Crystals of two elements: calculated densities

Calculations with SevenNet-0 in SevenNet supplied the densities shown here for 16 crystals of two elements. Values of mean atomic mass follow from the formula alone.

| crystal | structure | density (g/cm³) | mean atomic mass (u) |
|---|---|---|---|
| NiIr | R-3m | 16.2 | 125.5 |
| Cr3Pt | Pm-3n | 11.4 | 87.8 |
| Nb3Au | Pm-3n | 10.9 | 118.9 |
| TiPd2 | I4/mmm | 9.3 | 86.9 |
| NiCu | WC type | 9.0 | 61.1 |
| CoCu4 | C2/m | 8.9 | 62.6 |
| Lu2Zn17 | R-3m | 8.0 | 76.9 |
| Al7Mo6 | R-3m | 6.4 | 58.8 |
| CaZn5 | P6/mmm | 5.7 | 61.2 |
| NbSi2 | I4/mmm | 5.5 | 49.7 |
| Ge11C | Cm | 5.3 | 67.6 |
| Y2O3 | P6/mmm | 4.0 | 45.2 |
| Sc3O | P6_322 | 3.6 | 37.7 |
| Si7Sn | R3 | 3.2 | 39.4 |
| Si5Ge | P3m1 | 2.8 | 35.5 |
| V2O5 | I4/mmm | 2.7 | 26.0 |

Crystals with a higher mean atomic mass mostly have a higher density as well, though not without exceptions. Ge11C and NiCu run against this tendency: Ge11C has the higher mean atomic mass of the two (67.6 u against 61.1 u), yet its density is lower (5.3 g/cm³ against 9.0 g/cm³).

The lower density of Ge11C comes from the room its atoms take up, 21.15 Å³ per atom against 11.22 Å³ for NiCu. Density is mean atomic mass over volume per atom, and the larger volume outweighs the heavier atoms of Ge11C. Among all entries, NiIr shows the highest density (16.2 g/cm³) and V2O5 the lowest (2.7 g/cm³).